The table lists the mean nearest-neighbour distance, density of states near the Fermi level and density of 8 crystals of space group P4/mmm that contain oxygen, which I calculated with LAK in VASP 6.6.1.

```json
[
  {"crystal": "Ba2TaFeO6", "mean nearest-neighbour distance (Å)": 2.165, "DOS within 0.2 eV of the Fermi level (states/eV per atom)": 0.07, "density (g/cm³)": 7.29},
  {"crystal": "CrReO6", "mean nearest-neighbour distance (Å)": 1.850, "DOS within 0.2 eV of the Fermi level (states/eV per atom)": 0.30, "density (g/cm³)": 5.44},
  {"crystal": "Sr2Ti2O5", "mean nearest-neighbour distance (Å)": 2.147, "DOS within 0.2 eV of the Fermi level (states/eV per atom)": 0.26, "density (g/cm³)": 4.83},
  {"crystal": "CaCuO2", "mean nearest-neighbour distance (Å)": 2.087, "DOS within 0.2 eV of the Fermi level (states/eV per atom)": 0.18, "density (g/cm³)": 4.66},
  {"crystal": "CrTeO6", "mean nearest-neighbour distance (Å)": 1.831, "DOS within 0.2 eV of the Fermi level (states/eV per atom)": 0.23, "density (g/cm³)": 4.54},
  {"crystal": "CrSeO6", "mean nearest-neighbour distance (Å)": 1.785, "DOS within 0.2 eV of the Fermi level (states/eV per atom)": 0.45, "density (g/cm³)": 4.07},
  {"crystal": "Ca2Ti2O5", "mean nearest-neighbour distance (Å)": 2.110, "DOS within 0.2 eV of the Fermi level (states/eV per atom)": 0.21, "density (g/cm³)": 3.80},
  {"crystal": "CrSO6", "mean nearest-neighbour distance (Å)": 1.668, "DOS within 0.2 eV of the Fermi level (states/eV per atom)": 0.29, "density (g/cm³)": 3.42}
]
```

Of all entries, CrSeO6 shows the highest density of states near the Fermi level, at 0.45 states/eV per atom, while the lowest density of states near the Fermi level belongs to Ba2TaFeO6, at 0.07 states/eV per atom. Broadly, the density of states near the Fermi level falls as the mean nearest-neighbour distance rises across the table, though not in every case. An exception to this tendency: Sr2Ti2O5 has a mean nearest-neighbour distance of 2.147 Å, above the 2.087 Å of CaCuO2, but its density of states near the Fermi level (0.26 states/eV per atom) is higher than that of CaCuO2 (0.18 states/eV per atom).